Calculations with r2SCAN in VASP 6.6.1 gave the distance to the site's neighbours, gap between filled and empty levels, change in volume per atom and maximum atomic spin moment of 10 point defects in crystals that contain oxygen, which are collected in the table.

| crystal | crystal structure | defect | mean distance to neighbours (Å) | gap between filled and empty levels (eV) | change in volume (%) | max. spin moment of an atom (μB) |
|---|---|---|---|---|---|---|
| Mg4SiSnO8 | F-43m | 12.5% P | 2.112 | 0.000 | 12.10 | 0.377 |
| Ga2O3 | R-3c | 8.33% As | 2.460 | 0.598 | 11.14 | 0.365 |
| HfTiO4 | P-42_1m | Cl-doped, cell of 24 atoms | 2.456 | 0.000 | 5.11 | 0.422 |
| ScGaCu2O4 | P-3m1 | Hg-doped, cell of 32 atoms | 2.291 | 0.000 | 4.60 | 0.094 |
| Ba6Ni5O15 | R32 | Pt-doped, cell of 26 atoms | 2.027 | 0.680 | 2.62 | 1.611 |
| MgO | rock salt | Pt-doped, cell of 54 atoms | 2.236 | 1.674 | 1.60 | 1.319 |
| ScAlO3 | R3c | 12.5% Zr | 2.164 | 0.000 | 0.62 | 0.383 |
| LiNbO3 | R3c | Pt-doped, cell of 40 atoms | 1.989 | 0.000 | -0.88 | 0.374 |
| Ba2TaGaO6 | Fm-3m | In-doped, cell of 40 atoms | 2.824 | 0.384 | -0.91 | 0.475 |
| YTaO4 | C2/c | 25% Ti | 2.249 | 0.758 | -3.66 | 0.903 |

In general, the maximum atomic spin moment is larger where the gap between filled and empty levels is larger. One departure from this concerns Ga2O3 with 8.33% As and Cl-doped HfTiO4. Although the gap between filled and empty levels of Ga2O3 with 8.33% As is larger, at 0.598 eV against 0.000 eV, its maximum atomic spin moment is smaller, at 0.365 μB against 0.422 μB.